# Calculated formation energy, density and mean nearest-neighbour distance of crystals that contain tellurium

Here we look at 11 crystals that contain tellurium. Their formation energy, density and mean nearest-neighbour distance were calculated in VASP 6.6.1 with PBEsol, and the table below shows the results. Unlike the other columns, the mean atomic mass was not calculated but simply follows from the formula of each crystal.

```
crystal	structure	formation energy (eV/atom)	mean atomic mass (u)	density (g/cm³)	mean nearest-neighbour distance (Å)
GeSb2Te2S2	I-4m2	-0.0335	91	5.9	2.767
Sn5TeSe4	I-4m2	-0.2052	104	6.1	2.841
CaTeO3	P2_1/m	-1.9942	43	4.7	2.024
Cd5Hg2TeS6	R3m	-0.4362	92	5.8	2.549
NaAsTeSe	P3m1	-0.1907	76	3.8	2.651
Sn2Pb2TeSe3	P4/mmm	-0.4134	127	7.3	3.059
PbTe	CsCl type	-0.1882	167	9.3	3.389
Te5Se3	Pm-3m	0.0495	109	6.6	3.022
Zn5HgTe3Se3	P3m1	-0.4330	96	6.1	2.525
Cd2Pb3Te4Se	R-3m	-0.3573	144	8.0	3.045
Zn3Cd5Te2Se2S4	Cm	-0.5468	81	5.3	2.451
```

Of all the crystals here, Te5Se3 has the highest formation energy (0.0495 eV/atom), while CaTeO3 has the lowest (-1.9942 eV/atom). On the whole, the mean nearest-neighbour distance rises along with the formation energy: where the formation energy is higher, the mean nearest-neighbour distance is usually larger too. Contrary to this tendency, GeSb2Te2S2 has a higher formation energy than Sn2Pb2TeSe3 (-0.0335 eV/atom against -0.4134 eV/atom), while its mean nearest-neighbour distance is smaller (2.767 Å against 3.059 Å). Likewise, the mean nearest-neighbour distance of NaAsTeSe, 2.651 Å, is smaller than that of Cd2Pb3Te4Se, 3.045 Å, even though the formation energy of NaAsTeSe is higher (-0.1907 eV/atom versus -0.3573 eV/atom). In formation energy, NaAsTeSe and PbTe hardly differ (-0.1907 eV/atom against -0.1882 eV/atom). In mean nearest-neighbour distance, however, they do: 2.651 Å for NaAsTeSe, 3.389 Å for PbTe.